This table gathers calculated maximum zone-centre phonon frequency without LO shift and shear modulus for 17 crystals that contain zinc. The calculations were done in MACE with MACE-MPA-0.

| crystal | max. phonon at Γ, no LO shift (cm⁻¹) | shear modulus (GPa) |
|---|---|---|
| Ca8ZnCdO10 (R-3m) | 516.8 | 55.1 |
| MgZn4O5 (P6_3mc) | 540.9 | 41.5 |
| MgZnGeO4 (I2_12_12_1) | 712.1 | 37.4 |
| ZnSiO3 (R-3c) | 989.4 | 36.7 |
| Zn6CuO7 (Imm2) | 500.5 | 33.8 |
| ZnFe2Se4 (spinel) | 245.0 | 30.2 |
| MnZnO2 (P3m1) | 465.4 | 28.1 |
| Zn2TeSe (Pmn2_1) | 191.7 | 21.7 |
| Mg3ZnSe4 (P-6m2) | 281.7 | 18.9 |
| MgZn2HgSe4 (Pmm2) | 279.8 | 18.6 |
| SrTaZn4Sb4 (P2/m) | 164.6 | 18.4 |
| ZnAlPd (half-Heusler) | 223.8 | 11.4 |
| ZnSnS2 (Pm) | 282.2 | 10.7 |
| ZnCdGe2O4 (Cm) | 557.0 | 9.6 |
| ZnGaAu (half-Heusler) | 135.2 | 7.3 |
| Zn2Ge (antifluorite) | 157.1 | 6.6 |
| ZnSiBi2 (P4/mmm) | 97.7 | 6.5 |

The maximum zone-centre phonon frequency without LO shift and the shear modulus mostly rise together here. The tendency does not hold everywhere. Compare ZnCdGe2O4 and ZnFe2Se4: the maximum zone-centre phonon frequency without LO shift is 557.0 cm⁻¹ for ZnCdGe2O4 and 245.0 cm⁻¹ for ZnFe2Se4, while the shear modulus is 9.6 GPa for ZnCdGe2O4 and 30.2 GPa for ZnFe2Se4, so the shear modulus of ZnCdGe2O4 is lower. Of the crystals in the table, ZnSiO3 has the highest maximum zone-centre phonon frequency without LO shift, at 989.4 cm⁻¹, and ZnSiBi2 has the lowest maximum zone-centre phonon frequency without LO shift, at 97.7 cm⁻¹. Averaged over the 7 crystals that contain oxygen, the maximum zone-centre phonon frequency without LO shift is 611.7 cm⁻¹. For the rest it is 205.9 cm⁻¹.